Electronic permittivity and minimum direct gap for a set of crystals of space group P-6m2

The 15 crystals of space group P-6m2 in the table are listed with their electronic permittivity and minimum direct gap. These were obtained from calculations with PBE in Quantum ESPRESSO 7.5.

\begin{tabular}{lrr}
\hline
crystal & electronic relative permittivity & minimum direct gap (eV) \\
\hline
Cs3BrCl2 & 2.439 & 4.37 \\
Rb3BrCl2 & 2.358 & 4.23 \\
KSrCO3F & 2.308 & 4.13 \\
Mg2ZnO3 & 3.575 & 2.36 \\
Tl3BrCl2 & 4.270 & 2.20 \\
Tl3BrF2 & 4.661 & 2.07 \\
Be2AlN2Cl & 5.106 & 2.03 \\
Tl3I2Br & 5.117 & 2.00 \\
YHSe & 8.748 & 1.92 \\
RbCa4AsO3 & 4.345 & 1.75 \\
La2BeP2Te & 7.860 & 1.74 \\
Y2MgSe4 & 5.575 & 1.64 \\
YBe2N2Cl & 6.235 & 1.63 \\
La2CdP2Te & 8.443 & 1.53 \\
Y2Te2Se & 7.481 & 1.40 \\
\hline
\end{tabular}

The largest minimum direct gap belongs to Cs3BrCl2 (4.37 eV), the smallest minimum direct gap to Y2Te2Se (1.40 eV). The electronic permittivity tends to fall as the minimum direct gap rises. YHSe and YBe2N2Cl run against this tendency. YHSe has the larger minimum direct gap, 1.92 eV against 1.63 eV, but its electronic permittivity, 8.748, is higher than the 6.235 of YBe2N2Cl.